For 16 crystals that contain strontium, we calculate the density, band gap and mean nearest-neighbour distance with BLYP, running the calculations in SIESTA 5.4.2, and collect the results in the table below. The mean atomic mass does not come from the calculations. It follows directly from the chemical formula.

```
crystal                    density (g/cm³)  band gap (eV)  mean atomic mass (u)  mean nearest-neighbour distance (Å)
SrNb2C2 (P2/m)                        5.35          0.000                    59                               2.2572
SrCoO2 (P4/mmm)                       5.34          0.000                    45                               2.1374
SrCaCo2O4 (P4/mmm)                    4.91          0.000                    39                               2.1115
SrTiNi2Sb2 (R3m)                      6.08          0.000                    83                               2.5890
Sr2TiNbO6 (P4/mmm)                    5.16          0.000                    41                               2.1867
Sr2ZrNbO6 (P4/mmm)                    5.24          0.000                    46                               2.2357
SrHfNi2Sb2 (R3m)                      7.42          0.000                   105                               2.6575
Sr2HgSn (I4/mmm)                      5.88          0.255                   124                               3.5658
SrCaHgSn (I-4m2)                      5.72          0.268                   112                               3.4806
BaSrTi2O6 (I4mm)                      5.12          1.803                    42                               2.0833
Sr2TiSnO6 (P4/mmm)                    5.34          1.974                    44                               2.1783
SrCaTiSnO6 (Pmmm)                     4.85          2.142                    39                               2.1644
SrLa2O4 (Cmcm)                        5.53          2.862                    61                               2.4561
Sr2ZrO4 (I4/mmm)                      4.80          3.124                    47                               2.2085
SrHfO3 (cubic perovskite)             7.13          3.660                    63                               2.2643
SrHfSi3O9 (P-6c2)                     4.11          4.749                    35                               1.7559
```

Where the mean atomic mass is higher, the density tends to be higher too. With a mean atomic mass of 47 u, Sr2ZrO4 outranks Sr2TiNbO6 at 41 u. Its density, however, comes out lower: 4.80 g/cm³ for Sr2ZrO4 against 5.16 g/cm³ for Sr2TiNbO6. Extra space outweighs the extra mass. Each atom of Sr2ZrO4 takes up 16.3 Å³, each atom of Sr2TiNbO6 only 13.3 Å³, so Sr2ZrO4 ends up less dense despite its heavier atoms, because density is mean atomic mass over volume per atom. Between SrHfSi3O9, at 4.11 g/cm³, and SrHfNi2Sb2, at 7.42 g/cm³, lie the densities of all the other crystals. The 3 crystals that contain hafnium have a mean density of 6.22 g/cm³, while the others average 5.33 g/cm³. Such calculations cannot tell whether all of these crystals can be made. A few of them exist only on paper.